Computed density, volume per atom and density of states near the Fermi level of crystals that contain iron

The table below lists the density, volume per atom and density of states near the Fermi level of 10 crystals that contain iron. All values were calculated with PBE in Quantum ESPRESSO.

| crystal | structure | density (g/cm³) | volume per atom (Å³) | DOS within 0.2 eV of the Fermi level (states/eV per atom) |
|---|---|---|---|---|
| MnFeNiPt | P4mm | 11.32 | 13.37 | 1.2 |
| FePtSb | P-62m | 12.06 | 17.10 | 1.2 |
| FeCo2Ni2 | I4/mmm | 8.73 | 11.08 | 1.1 |
| Fe3Co2Pt | Cmmm | 10.69 | 12.44 | 1.0 |
| Fe2CoPd | P4/mmm | 9.05 | 12.70 | 0.7 |
| TiFeAs | P-62m | 7.12 | 13.88 | 0.6 |
| MgFeO3 | R-3 | 4.37 | 9.73 | 0.6 |
| GaFe2N3 | Imm2 | 6.01 | 10.28 | 0.6 |
| FeB4 | Pnnm | 4.60 | 7.15 | 0.3 |
| MnFeSb2O6 | Cm | 5.51 | 13.58 | 0.3 |

The mean density of states near the Fermi level was 1.1 states/eV per atom for the 3 crystals that contain platinum and 0.6 states/eV per atom for the remaining ones. When the crystals were compared, those with a higher density of states near the Fermi level mostly also had a higher density. MgFeO3 and MnFeSb2O6 went against this. With 0.6 states/eV per atom, MgFeO3 had a higher density of states near the Fermi level than MnFeSb2O6, which had 0.3 states/eV per atom. Even so, the density of MgFeO3, 4.37 g/cm³, was lower than that of MnFeSb2O6, 5.51 g/cm³.